**Change in volume per atom and density of states near the Fermi level of point defects in crystals that contain tin from calculation**

I ran HISS calculations in the unnamed code for 12 point defects in crystals that contain tin, and the table gives the change in volume per atom and density of states near the Fermi level that came out of them.

| crystal | crystal structure | defect | change in volume (%) | DOS within 0.4 eV of the Fermi level (states/eV per atom) |
|---|---|---|---|---|
| Nb3Sn | Pm-3n | Sb-doped, cell of 32 atoms | −0.1 | 0.88 |
| V3Sn | Pm-3n | 8.33% Mo | 0.8 | 0.61 |
| Ti5Sn3 | P6_3/mcm | Zr-doped, cell of 32 atoms | 1.0 | 0.45 |
| Mo3Sn | Pm-3n | Ga-doped, cell of 32 atoms | −1.1 | 0.42 |
| AgPd2Sn | P4/mmm | Au-doped, cell of 32 atoms | 0.6 | 0.37 |
| CuPd2Sn | P4/mmm | 25% Pb | 1.4 | 0.30 |
| AuSn | NiAs type | Ru-doped, cell of 32 atoms | −2.1 | 0.28 |
| Au2PdSn3 | R-3c | 16.7% Ga | −2.8 | 0.28 |
| CuSn | NiAs type | Pt-doped, cell of 32 atoms | 0.4 | 0.25 |
| Au5Sn | R32 | 20% Ga | 3.9 | 0.23 |
| Pt2Sn3 | P6_3/mmc | 16.7% Ga | −3.2 | 0.23 |
| Cu3Sn | P6_3/mmc | Mn-doped, cell of 24 atoms | 1.8 | 0.22 |

If I sort the crystals by change in volume per atom, the densities of states near the Fermi level show no clear pattern along the list. The density of states near the Fermi level ranges from 0.22 states/eV per atom for Mn-doped Cu3Sn to 0.88 states/eV per atom for Sb-doped Nb3Sn.